Computed lattice parameter b, volume per atom, formation energy and density for crystals of space group Pmmm

Computed with rev-vdW-DF2 (CP2K): lattice parameter b, volume per atom, formation energy and density for 12 crystals of space group Pmmm.

| crystal | b (Å) | volume per atom (Å³) | formation energy (eV/atom) | density (g/cm³) |
|---|---|---|---|---|
| Rb2Sn2I3Cl3 | 6.034 | 42.166 | -1.33 | 3.526 |
| TiNbGa2 | 4.005 | 16.009 | -0.38 | 7.266 |
| Rb2Sr2I3Cl3 | 6.094 | 43.793 | -2.13 | 3.159 |
| Ti2AlCu | 3.921 | 15.122 | -0.24 | 5.113 |
| Ti2NbN3 | 4.303 | 9.928 | -1.75 | 6.430 |
| Nb2AlCu | 4.037 | 15.959 | -0.12 | 7.188 |
| TiTaSiGe | 4.673 | 15.919 | -0.31 | 8.593 |
| Mg2Sn2TeSe2S | 5.955 | 25.820 | -0.72 | 4.853 |
| SrCaAsCl | 4.442 | 28.683 | -1.72 | 3.446 |
| Rb2Ge2I3Cl3 | 5.751 | 35.887 | -1.26 | 3.717 |
| HfTiNb2Si4 | 4.661 | 16.074 | -0.39 | 6.773 |
| Ta4Si3Ge | 4.735 | 16.041 | -0.16 | 11.396 |

The density and the formation energy tend to move together: higher density, higher formation energy. One exception is Ti2NbN3. Its density is higher than that of Rb2Ge2I3Cl3 (6.430 g/cm³ vs 3.717 g/cm³), but its formation energy is lower (-1.75 eV/atom vs -1.26 eV/atom). The 4 crystals that contain chlorine have a mean formation energy of -1.61 eV/atom, the others -0.51 eV/atom. Nb2AlCu tops the table in formation energy with -0.12 eV/atom, while Rb2Sr2I3Cl3 sits at the bottom with -2.13 eV/atom.